The table lists the density and band gap of 17 crystals of space group P2_1/c. All values were calculated with LDA in CP2K.

| crystal | density (g/cm³) | band gap (eV) |
|---|---|---|
| VO2 | 5.2 | 0.00 |
| CrInBr3 | 5.2 | 0.00 |
| LaAs2 | 6.7 | 0.00 |
| InCuBr3 | 5.8 | 0.00 |
| BiSe | 8.2 | 0.00 |
| ZnP4 | 3.6 | 0.00 |
| ZrS2 | 4.5 | 0.38 |
| ZnCdSe4 | 6.3 | 0.52 |
| ZnGeN2 | 6.0 | 2.02 |
| TiO2 | 4.8 | 2.13 |
| ZrSnO4 | 6.9 | 3.01 |
| Sn2P2O7 | 4.3 | 3.14 |
| CaLa2TiO6 | 5.9 | 3.33 |
| SiGeO4 | 5.5 | 3.37 |
| La2MgTiO6 | 6.3 | 3.37 |
| ZnSiN2 | 4.8 | 3.50 |
| ZrO2 | 6.0 | 3.56 |

The band gap does not follow the density in any clear way here. Compare InCuBr3 with CaLa2TiO6. Their density is close, at 5.8 g/cm³ and 5.9 g/cm³. Their band gap is clearly different, at 0.00 eV and 3.33 eV.